The following table gathers calculated values of the Debye temperature, volume per atom and elastic constant C13 for 10 crystals of space group R-3m. All of them come from PET-OMat-S calculations carried out in UPET.

| crystal | elastic Debye temperature (K) | volume per atom (Å³) | C13 (GPa) |
|---|---|---|---|
| Zr6TiN7 | 636 | 11.783 | 168.7 |
| TiNbAl2Ru4 | 458 | 14.500 | 148.9 |
| CuRhO2 | 319 | 11.987 | 138.0 |
| Hf2NiRuSi2 | 284 | 17.418 | 114.4 |
| Al4CoNi | 432 | 15.156 | 82.0 |
| Al7Pt | 279 | 16.193 | 73.2 |
| SnPbSe2 | 197 | 28.897 | 37.8 |
| SrSnSe2 | 239 | 30.033 | 32.9 |
| YTlSe2 | 204 | 29.512 | 25.6 |
| Rb3Ag3As2 | 123 | 31.766 | 15.9 |

On the whole, the Debye temperature is higher in crystals whose elastic constant C13 is higher, although not in every case. Compare CuRhO2 with Al4CoNi. Although CuRhO2 has the higher elastic constant C13 (138.0 GPa versus 82.0 GPa), its Debye temperature of 319 K is lower than that of Al4CoNi, which is 432 K. In this set, no crystal exceeds Zr6TiN7 in Debye temperature (636 K), and none falls below Rb3Ag3As2 (123 K).